The table below lists the effective hole mass, effective electron mass and mean nearest-neighbour distance of 19 crystals that contain germanium. All values were calculated with rev-vdW-DF2 using VASP.

```
crystal,hole mass (mₑ),electron mass (mₑ),mean nearest-neighbour distance (Å)
GeSnSe2 (P2_1/m),0.2,0.21,2.6525
MgGe2O3 (P4mm),1.3,0.52,2.0243
GePbO2 (Pc),1.5,0.59,2.0042
Ge3Bi2O9 (P6_3/m),1.5,0.94,1.8181
Ge2SeS (P2_1/m),0.5,0.25,2.4954
SiGeP2 (R3m),0.5,0.38,2.2939
MgGeO2 (Pnma),1.0,0.59,1.9193
GeBiSbSe4 (R3m),0.3,0.17,2.8120
Ge2SeS (P2_1/c),0.6,0.26,2.4912
Ge4Se3S (Cm),0.4,0.24,2.5233
MgGeO2 (Amm2),0.5,0.44,2.0005
Ge5Sn3Se8 (Cm),0.4,0.22,2.6225
GePbI2Br2 (R-3m),1.3,0.44,3.0500
GeSnS4 (P-3m1),0.9,0.39,2.5154
Ge3SnSe4 (Cm),0.4,0.23,2.6124
GeSeS (Pc),0.5,0.53,2.3020
Ge2Sb2S5 (P-3m1),0.4,0.21,2.6929
ScGeBiTe4 (R3m),0.2,0.50,2.9568
Ge8Te3Se4S (Pm),0.3,0.25,2.6157
```

The effective electron mass ranges from 0.17 mₑ for GeBiSbSe4 to 0.94 mₑ for Ge3Bi2O9. The effective hole mass and the effective electron mass are broadly related in the same sense, a larger effective hole mass usually going with a larger effective electron mass.

Comparison of Ge2SeS (P2_1/m) with ScGeBiTe4 shows a departure from this pattern. The effective hole mass of Ge2SeS (P2_1/m) is larger (0.5 mₑ compared with 0.2 mₑ), whereas its effective electron mass is smaller (0.25 mₑ compared with 0.50 mₑ). A further exception is provided by GePbI2Br2 and GeSeS. The larger effective hole mass is found for GePbI2Br2 (1.3 mₑ against 0.5 mₑ), yet its effective electron mass of 0.44 mₑ is smaller than the 0.53 mₑ obtained for GeSeS. Of the crystals listed, 5 contain oxygen. Their mean effective electron mass is 0.62 mₑ, against 0.31 mₑ for the others.